Calculations with PW91 in SIESTA 5.4.2 give the band gap and lattice parameter a of the 7 crystals of space group P3m1 that contain arsenic collected in the table.

| crystal | band gap (eV) | a (Å) |
|---|---|---|
| GaAlAs2 | 0.693 | 4.06 |
| Ga2InAs3 | 0.000 | 4.19 |
| In6SbAs2P3 | 0.000 | 4.36 |
| Mg2AsI | 1.506 | 4.19 |
| Ga6SbAs2P3 | 0.000 | 4.05 |
| Al6SbAs2P3 | 0.446 | 4.04 |
| ScGaAs2 | 0.737 | 4.18 |

The lattice parameter a of Ga2InAs3 (4.19 Å) is close to that of ScGaAs2 (4.18 Å). Their band gap, however, differs clearly: 0.000 eV against 0.737 eV. In this table, lattice parameter a and band gap show no clear relation to each other. Dividing the table into the 3 crystals that contain antimony and those that do not gives mean band gap values of 0.149 eV and 0.734 eV respectively.